# Computed maximum atomic spin moments for a set of crystals of space group P4_2/mnm that contain fluorine

Calculations with r2SCAN in VASP supply the maximum atomic spin moments of the 15 crystals of space group P4_2/mnm that contain fluorine gathered in the following table. The crystal structures had been relaxed with PBE+U before these calculations. The mean atomic mass in the table is not a result of the calculations but follows from the formula.

```
crystal	mean atomic mass (u)	max. spin moment of an atom (μB)
Na2VF6	23.4	1.0
TlNi2F6	48.4	1.7
NiHg2F6	63.8	1.8
CoPd2F6	42.9	2.7
CoNi2F6	32.3	2.8
CrAu2F6	62.2	2.9
Zn2FeF6	33.4	3.7
Fe2HgF6	47.4	3.8
Fe2CuF6	32.1	3.8
MnAu2F6	62.5	4.0
NaFe2F6	27.6	4.0
FeCu2F6	33.0	4.2
MnTl2F6	64.2	4.2
Mn2CuF6	31.9	4.6
MnHg2F6	63.3	4.6
```

In this table the maximum atomic spin moment and the mean atomic mass show no clear relation.